**Computed density and minimum direct gap for a set of crystals of two elements**

Each of the 11 crystals of two elements in this table has its density and minimum direct gap from an r2SCAN calculation run in the unnamed plane-wave code.

| crystal | density (g/cm³) | minimum direct gap (eV) |
|---|---|---|
| Nb2O5 (Pmm2) | 5.077 | 2.56 |
| InCl2 (Pnna) | 3.238 | 3.06 |
| Cs2O (Pnma) | 5.036 | 2.17 |
| PbS (rock salt) | 7.453 | 0.69 |
| Nb2S5 (C2/c) | 3.566 | 0.66 |
| HfO2 (P2_1/c) | 10.101 | 4.67 |
| SiGe (Imm2) | 3.918 | 0.65 |
| BaO (P6_3/mmc) | 5.118 | 2.53 |
| MoSn2 (P6_222) | 9.481 | 0.49 |
| MgO (R3m) | 2.828 | 4.27 |
| ThS2 (Pnma) | 7.242 | 1.41 |

The highest density in the table belongs to HfO2, at 10.101 g/cm³, and the lowest density to MgO, at 2.828 g/cm³. Set against each other, the minimum direct gaps and densities of these crystals scatter without a clear pattern.